# Calculated shear modulus and minimum optical phonon frequency of crystals that contain magnesium

The table below lists the shear modulus and minimum optical phonon frequency of 10 crystals that contain magnesium, calculated with PET-OMAD-S in UPET 0.3.1. The mean atomic mass is taken from the formula of each crystal, not from the calculations.

| crystal | mean atomic mass (u) | shear modulus (GPa) | min. optical phonon at Γ (cm⁻¹) |
|---|---|---|---|
| MgPb4Te2Se3 (R3m) | 135 | 23 | 32 |
| Mg2Zn2Te3S (Pm) | 74 | 17 | 33 |
| MgBeCdS3 (P3m1) | 40 | 20 | 43 |
| Mg2ZnTe3 (I-4m2) | 83 | 14 | 43 |
| MgCl2 (Pnnm) | 32 | 20 | 47 |
| MgSiAs2 (Pna2_1) | 51 | 26 | 54 |
| Mg2Sb (I4/mmm) | 57 | 17 | 61 |
| MgHfAs2 (R-3m) | 88 | 41 | 107 |
| MgSiGe (R3m) | 42 | 34 | 161 |
| MgNiSb (half-Heusler) | 68 | 48 | 182 |

Where the minimum optical phonon frequency is higher, the shear modulus is mostly higher as well. Not every pair follows the pattern. For Mg2Sb and MgPb4Te2Se3, the minimum optical phonon frequencies are 61 cm⁻¹ and 32 cm⁻¹, so Mg2Sb has the higher minimum optical phonon frequency, yet the shear moduli are 17 GPa and 23 GPa, and the shear modulus of Mg2Sb is the lower one. The shear modulus is highest for MgNiSb and lowest for Mg2ZnTe3, with values of 48 GPa and 14 GPa. The 3 crystals that contain tellurium have a mean shear modulus of 18 GPa, and the others one of 29 GPa.